### Maximum zone-centre phonon frequency without LO shift, effective hole mass, minimum optical phonon frequency and density of crystals of space group P3m1 from calculation

For 12 crystals of space group P3m1, we calculated the maximum zone-centre phonon frequency without LO shift, effective hole mass, minimum optical phonon frequency and density with PBEsol, using Quantum ESPRESSO. The results are given below.

```
crystal     max. phonon at Γ, no LO shift (cm⁻¹)  hole mass (mₑ)  min. optical phonon at Γ (cm⁻¹)  density (g/cm³)
MgBeSe2                                      509            0.53                             66.8             3.73
AlBAsN                                       859            0.31                            130.6             4.25
CaZnCdSe3                                    251            0.49                             16.7             4.50
GaInP2                                       354            0.19                             60.0             4.52
MgZnTe2                                      264            0.30                             36.4             4.69
Be5CdSe6                                     563            0.52                             34.4             4.72
MgCdHgS3                                     345            0.25                             28.3             4.95
Cd4SeS3                                      291            0.27                             29.3             5.06
ZnCd3Se2S2                                   313            0.22                             29.4             5.18
GaBN2                                       1050            0.71                            259.3             5.26
ZnCd3Te4                                     182            0.17                             24.0             5.79
LaAlInN3                                     575            0.66                             61.6             6.98
```

Where the maximum zone-centre phonon frequency without LO shift is higher, the effective hole mass is usually larger too. Compared with CaZnCdSe3, GaInP2 has a higher maximum zone-centre phonon frequency without LO shift (354 cm⁻¹ against 251 cm⁻¹) but a smaller effective hole mass (0.19 mₑ against 0.49 mₑ), contrary to the trend.